Here we list 10 crystals of three elements together with their minimum direct gaps. The values are results of HSE06 calculations that we run in VASP. We take the structures from an earlier relaxation with r2SCAN+D3(BJ). The mean atomic mass needs no calculation, since the formula fixes it.

```
crystal  structure  minimum direct gap (eV)  mean atomic mass (u)
BaSnF4      P4/nmm                      4.5                 55.34
ZrNCl         R-3m                      3.2                 46.89
AlGa2N3      P-3m1                      3.1                 34.74
ZrHfS4        P3m1                      2.5                 66.33
ZrSeS         P3m1                      2.1                 67.42
SnPbS4        P3m1                      1.5                 75.69
ScSbTe3       P3m1                      1.4                109.90
In2SeS         R3m                      1.4                 85.17
ScAlTe3       P3m1                      1.2                 90.95
BiSbTe3        R3m                      0.6                142.71
```

For minimum direct gap, the values run between 0.6 eV for BiSbTe3 and 4.5 eV for BaSnF4. The table shows a tendency for minimum direct gap to fall where mean atomic mass rises. One departure is seen for BaSnF4, whose mean atomic mass of 55.34 u is higher than the 34.74 u of AlGa2N3, while its minimum direct gap of 4.5 eV is larger than the 3.1 eV of AlGa2N3. On average, the minimum direct gap comes to 1.1 eV for the 3 crystals that contain tellurium and to 2.6 eV for the rest.